## Results for crystals of two elements: elastic constant C44, minimum optical phonon frequency and elastic constant C12

Listed below are the elastic constant C44, minimum optical phonon frequency and elastic constant C12 of 14 crystals of two elements. All values were calculated at the PET-OMat-S level, with UPET 0.3.1 used throughout.

| crystal | structure | C44 (GPa) | min. optical phonon at Γ (cm⁻¹) | C12 (GPa) |
|---|---|---|---|---|
| FeNi3 | Cu3Au type | 133.3 | 202.1 | 123 |
| Mn3Fe5 | Im-3m | 122.7 | 163.6 | 179 |
| FeW3 | R-3m | 110.8 | 87.0 | 191 |
| GeB4 | R-3m | 89.4 | -179.9 | 100 |
| GaCu7 | Fm-3m | 69.7 | 100.9 | 118 |
| Co2Cu | CdI2 type | 64.7 | 103.6 | 126 |
| Pt3Sn | Cu3Au type | 64.2 | 80.5 | 166 |
| Ti3Ag5 | P4/mmm | 60.1 | 70.0 | 122 |
| FePd9 | P-6m2 | 31.5 | 23.1 | 141 |
| Th2Ag | I4/mcm | 23.7 | 47.9 | 74 |
| Mg3Sn | P6_3/mmc | 11.4 | 74.9 | 35 |
| Al4Sn | R-3m | 1.8 | 45.9 | 53 |
| Al4Pb | R-3m | 1.3 | 28.2 | 61 |
| Cu5Pt | R-3m | 0.3 | 11.7 | 103 |

Of all entries, FeNi3 has the highest minimum optical phonon frequency and GeB4 the lowest, with 202.1 cm⁻¹ and -179.9 cm⁻¹ respectively. Crystals with a higher minimum optical phonon frequency tend to have a higher elastic constant C44 as well.

Not every pair fits. For Mg3Sn the minimum optical phonon frequency is 74.9 cm⁻¹ and the elastic constant C44 is 11.4 GPa. For GeB4 they are -179.9 cm⁻¹ and 89.4 GPa. The elastic constant C44 of Mg3Sn is lower, although its minimum optical phonon frequency is higher. For the 4 entries that contain iron, the minimum optical phonon frequency averages 119.0 cm⁻¹. The remaining entries average 38.4 cm⁻¹.

For the tabulated phonon frequencies, a negative sign marks an imaginary value. A structure that shows one or more such values is not stable in its present form.